# Densities of states near the Fermi level for crystals of four elements

The table gives densities of states near the Fermi level for 9 crystals of four elements, calculated with PBEsol in CP2K 2026.2. Relaxation of the structures was done first, with r2SCAN+rVV10. The column of mean atomic mass needs no calculation, only the formula.

```
crystal    structure  mean atomic mass (u)  DOS within 0.2 eV of the Fermi level (states/eV per atom)
NbMoSeS3          Pm                 60.67                                                       0.49
GeSnBr2O2       P4mm                 63.86                                                       0.51
MoSnSeS3          Pm                 64.97                                                       0.33
Cr2SeI2O        Pmm2                 75.46                                                       0.36
PtMoSeS3          Pm                 77.70                                                       0.29
V2TeI2O         P4mm                 83.21                                                       0.92
Cr2TeI2O        Pmm2                 83.57                                                       0.54
SnPbBr2O2       P4mm                 86.29                                                       0.48
Ga2TeI2O        Pmm2                 89.47                                                       0.15
```

V2TeI2O has the highest density of states near the Fermi level in the table, at 0.92 states/eV per atom, and Ga2TeI2O the lowest, at 0.15 states/eV per atom. No clear pattern links the density of states near the Fermi level to the mean atomic mass among these crystals. V2TeI2O and Cr2TeI2O have nearly the same mean atomic mass (83.21 u and 83.57 u) but clearly different density of states near the Fermi level: 0.92 states/eV per atom against 0.54 states/eV per atom.